Values of lattice parameter a, density and transverse speed of sound for 9 crystals of the CsCl type. They were calculated in UPET 0.3.1 with PET-OMAD-S.

```json
[
  {"crystal": "ScAu", "a (Å)": 3.3537, "density (g/cm³)": 10.650, "transverse speed of sound (km/s)": 1.9},
  {"crystal": "LiPb", "a (Å)": 3.5089, "density (g/cm³)": 8.231, "transverse speed of sound (km/s)": 1.3},
  {"crystal": "AlIr", "a (Å)": 2.9890, "density (g/cm³)": 13.630, "transverse speed of sound (km/s)": 2.9},
  {"crystal": "GaIr", "a (Å)": 3.0192, "density (g/cm³)": 15.804, "transverse speed of sound (km/s)": 2.1},
  {"crystal": "AlCo", "a (Å)": 2.8221, "density (g/cm³)": 6.348, "transverse speed of sound (km/s)": 4.2},
  {"crystal": "YCd", "a (Å)": 3.6891, "density (g/cm³)": 6.659, "transverse speed of sound (km/s)": 1.9},
  {"crystal": "NbMo", "a (Å)": 3.1940, "density (g/cm³)": 9.624, "transverse speed of sound (km/s)": 2.4},
  {"crystal": "CaPd", "a (Å)": 3.4672, "density (g/cm³)": 5.836, "transverse speed of sound (km/s)": 1.8},
  {"crystal": "LaAu", "a (Å)": 3.7278, "density (g/cm³)": 10.766, "transverse speed of sound (km/s)": 1.0}
]
```

- The highest transverse speed of sound is that of AlCo, at 4.2 km/s. The lowest transverse speed of sound is that of LaAu, at 1.0 km/s.
- Lattice parameter a and transverse speed of sound tend to move in opposite directions. Where the lattice parameter a is larger, the transverse speed of sound is mostly lower.
- YCd goes against this: its lattice parameter a is larger than that of CaPd (3.6891 Å against 3.4672 Å), yet its transverse speed of sound is higher (1.9 km/s against 1.8 km/s).